## Crystals of space group Pmn2_1 that contain sulfur: band gap and mean nearest-neighbour distance

What follows are calculated band gap and mean nearest-neighbour distance for 8 crystals of space group Pmn2_1 that contain sulfur. I did the calculations in VASP 6.6.1 at the PBEsol level. Unlike the other columns, the mean atomic mass needs no calculation. The formula determines it.

```
crystal,band gap (eV),mean atomic mass (u),mean nearest-neighbour distance (Å)
CdPbS2,1.03,95.93,2.692
ZnAu2SiS4,1.35,76.96,2.219
ZnCu2PbS4,0.00,65.99,2.316
CuAgAs2S2,0.00,64.23,2.298
ZnAg2SiS4,1.34,54.68,2.242
CdCu2SiS4,1.08,49.48,2.225
ZnCu2GeS4,0.56,49.17,2.259
ZnCu2SiS4,1.38,43.60,2.195
```

For the series ZnCu2SiS4 1.38 eV, ZnAg2SiS4 1.34 eV, ZnAu2SiS4 1.35 eV, the band gap changes direction along the group. There is a loose tendency for crystals with a larger mean nearest-neighbour distance to have a smaller band gap. I'd point out CdPbS2 and CuAgAs2S2 as a counterexample. CdPbS2 has a mean nearest-neighbour distance of 2.692 Å and CuAgAs2S2 one of 2.298 Å, while their band gaps are 1.03 eV and 0.00 eV, so the band gap of CdPbS2 is larger. ZnAg2SiS4 and ZnCu2GeS4 have nearly the same mean nearest-neighbour distance (2.242 Å and 2.259 Å), but their band gaps differ clearly: 1.34 eV and 0.56 eV.

Keep in mind that PBEsol usually gives band gaps smaller than the measured values.